## Calculated mean nearest-neighbour distance and density for crystals of space group R-3m

The table below lists mean nearest-neighbour distance and density for 9 crystals of space group R-3m, calculated with MACE-MPA-0+D3(BJ) in MACE 0.3.16. Mean atomic mass comes directly from the chemical formula, not from the calculations.

```
crystal      mean nearest-neighbour distance (Å)  mean atomic mass (u)  density (g/cm³)
Y2Te2S                                    2.9273                 93.01              5.3
Ba2MgB2O6                                 1.7091                 37.87              5.0
Pb4BiSb3O14                               2.2193                 73.96              8.5
Bi2S3                                     2.7779                102.83              6.6
SrCaO2                                    2.4633                 39.92              4.3
Bi2Te3                                    3.1054                160.15              7.8
Bi2Se3                                    2.9062                130.97              7.7
NaRhO2                                    2.1590                 39.47              6.0
Al4C3                                     1.9621                 20.57              3.0
```

Mean nearest-neighbour distance generally follows mean atomic mass: crystals whose mean atomic mass is higher mostly have a larger mean nearest-neighbour distance. Ba2MgB2O6 and Al4C3 run against this tendency. Ba2MgB2O6 has the higher mean atomic mass, 37.87 u against 20.57 u, yet its mean nearest-neighbour distance is smaller: 1.7091 Å against 1.9621 Å. Replacing one element by the next heavier one in its group raises mean nearest-neighbour distance each time: Bi2S3 2.7779 Å, Bi2Se3 2.9062 Å, Bi2Te3 3.1054 Å.